### Crystals of space group R-3m: density of states near the Fermi level and mean nearest-neighbour distance

Below are 13 crystals of space group R-3m with their density of states near the Fermi level and mean nearest-neighbour distance. The values come from WC calculations in SIESTA 5.4.2. The mean atomic mass is fixed by the formula and is not an output of the calculations.

| crystal | DOS within 0.2 eV of the Fermi level (states/eV per atom) | mean atomic mass (u) | mean nearest-neighbour distance (Å) |
|---|---|---|---|
| TaVC2 | 0.401 | 64 | 2.13 |
| ZrVC2 | 0.434 | 42 | 2.17 |
| TiTaC2 | 0.293 | 63 | 2.19 |
| Fe3Ni2 | 1.116 | 57 | 2.41 |
| CoCu | 0.963 | 61 | 2.47 |
| MgGa2P2 | 0.077 | 45 | 2.49 |
| Al2NiAg | 0.374 | 55 | 2.56 |
| MgGa2As2 | 0.087 | 63 | 2.56 |
| NiRu | 1.339 | 80 | 2.56 |
| Zr2V3Mn | 1.182 | 65 | 2.62 |
| MgGa2Sb2 | 0.144 | 81 | 2.69 |
| HgPSe2 | 0.448 | 97 | 2.73 |
| Bi | 0.105 | 209 | 3.10 |

The mean nearest-neighbour distance and the density of states near the Fermi level appear unrelated for these crystals. The density of states near the Fermi level increases steadily down the group in MgGa2P2 0.077 states/eV per atom, MgGa2As2 0.087 states/eV per atom, MgGa2Sb2 0.144 states/eV per atom.